Transverse speed of sound and shear modulus for crystals of space group R3

For 11 crystals of space group R3, MACE 0.3.16 calculations at the MACE-MPA-0+D3(BJ) level give the transverse speed of sound and shear modulus shown below.

| crystal | transverse speed of sound (km/s) | shear modulus (GPa) |
|---|---|---|
| ScGa5N6 | 3.87 | 85 |
| LaAl2GaO6 | 3.90 | 86 |
| Mg2TiGeO6 | 4.50 | 88 |
| LaScAl2O6 | 4.52 | 108 |
| YAl2GaO6 | 4.13 | 86 |
| ScAl2GaO6 | 4.76 | 104 |
| Li2HfTeO6 | 3.76 | 91 |
| YAlGa2O6 | 3.72 | 78 |
| YSc2InO6 | 3.71 | 70 |
| LaGaBi2O6 | 2.06 | 34 |
| TiPbBi2O6 | 1.31 | 15 |

As shear modulus rises, transverse speed of sound mostly rises too. Against this tendency, the shear modulus of Li2HfTeO6 exceeds that of YAl2GaO6 (91 GPa against 86 GPa), while its transverse speed of sound is lower: 3.76 km/s against 4.13 km/s. The shear modulus is highest for LaScAl2O6, at 108 GPa, and lowest for TiPbBi2O6, at 15 GPa. Mean shear modulus: 92 GPa for the 5 crystals that contain aluminium, 64 GPa for the rest.